# Crystals that contain antimony: maximum zone-centre phonon frequency without LO shift, elastic constant C44, elastic constant C11 and elastic constant C12

Listed are 11 crystals that contain antimony with their maximum zone-centre phonon frequency without LO shift, elastic constant C44, elastic constant C11 and elastic constant C12, as calculated with PBEsol in the unnamed plane-wave code.

```
crystal,"max. phonon at Γ, no LO shift (cm⁻¹)",C44 (GPa),C11 (GPa),C12 (GPa)
InPd2Sb (P-6m2),216,63.29,140.52,118
Ni2SbAs (P-6m2),290,50.59,199.66,116
Ba2AgSbO6 (I4/m),655,21.52,206.55,88
PtSbAs (P2_13),239,60.91,275.12,67
Sr2NiCuSb2 (P-6m2),216,31.13,124.32,58
In4SbP3 (R3m),314,23.40,92.82,46
Ga4Sb3P (P-43m),307,42.64,90.05,41
In5Sb3P2 (R3m),300,20.43,81.68,35
ZnAlSbSe (R3m),344,24.87,94.40,35
In2SbAs (P3m1),203,19.92,80.71,34
CsSb4F13 (I-4),557,10.03,27.88,10
```

The elastic constant C44 and the elastic constant C12 largely follow each other: a higher elastic constant C44 usually comes with a higher elastic constant C12. Against this tendency, Ga4Sb3P has a higher elastic constant C44 than Ba2AgSbO6 (42.64 GPa against 21.52 GPa) and still a lower elastic constant C12 (41 GPa against 88 GPa). The elastic constant C44 is highest for InPd2Sb, at 63.29 GPa, and lowest for CsSb4F13, at 10.03 GPa.